In this round I calculated distance to the site's neighbours and density of states near the Fermi level for 7 point defects in crystals that contain silicon using VASP with PBEsol, and I list the values here.

| crystal | crystal structure | defect | mean distance to neighbours (Å) | DOS within 0.4 eV of the Fermi level (states/eV per atom) |
|---|---|---|---|---|
| Si7Ge4SnC4 | P3m1 | 14.3% Ga | 2.09 | 0.14 |
| CoNiSi4 | Pmmn | Pd-doped, cell of 24 atoms | 2.44 | 0.18 |
| ZrCuSiAs | P4/nmm | 12.5% Ge, +2% biaxial strain in the (001) plane | 2.74 | 0.19 |
| CoNi3Si8 | I4/mmm | Sb-doped, cell of 24 atoms | 2.44 | 0.25 |
| TiSi | Cmmm | 6.25% Hf | 2.79 | 0.59 |
| Ti3TaSi4 | Pmmm | Sb-doped, cell of 32 atoms | 2.89 | 0.60 |
| LaRuSi | P4/nmm | Cu-doped, cell of 24 atoms | 2.46 | 0.65 |

The density of states near the Fermi level ranges from 0.14 states/eV per atom for Si7Ge4SnC4 with 14.3% Ga to 0.65 states/eV per atom for Cu-doped LaRuSi. Broadly, a crystal with a larger distance to the site's neighbours also has a higher density of states near the Fermi level in these results. The trend fails for TiSi with 6.25% Hf and Cu-doped LaRuSi. TiSi with 6.25% Hf leads in distance to the site's neighbours, 2.79 Å to 2.46 Å, and yet its density of states near the Fermi level of 0.59 states/eV per atom is lower than the 0.65 states/eV per atom of Cu-doped LaRuSi.